We used Quantum ESPRESSO 7.5 with LDA+U to calculate the minimum direct gap and effective hole mass of 8 crystals of four elements. The table shows the values. We took the structures from earlier relaxations with PBEsol. The mean atomic mass is not a calculated result. It follows from the formula.

```
crystal             minimum direct gap (eV)  hole mass (mₑ)  mean atomic mass (u)
LiZnPO4 (I-4)                         5.093           2.746                 23.90
TiSnPb2O6 (P4mm)                      2.362           0.668                 67.70
ScGaCu2O4 (P-3m1)                     2.354           2.816                 38.22
ScZnInO4 (R3m)                        2.016           0.731                 41.31
ZrTiPb2O6 (P4/mmm)                    2.013           0.438                 64.95
GaInCu2O4 (P-3m1)                     1.715           2.049                 46.95
BaTi2SnO6 (Pmm2)                      1.611           0.647                 44.78
ZrTiSn2O6 (P4/mmm)                    1.537           0.348                 47.25
```

The mean atomic mass tends to be lower in crystals whose effective hole mass is larger. TiSnPb2O6 and ZrTiSn2O6 go against this tendency. The effective hole mass of TiSnPb2O6 is larger (0.668 mₑ against 0.348 mₑ), yet its mean atomic mass is higher (67.70 u against 47.25 u).

Crystals that contain titanium (4 of them) have a mean effective hole mass of 0.525 mₑ, compared with 2.086 mₑ for the others. The effective hole mass ranges from 0.348 mₑ for ZrTiSn2O6 to 2.816 mₑ for ScGaCu2O4.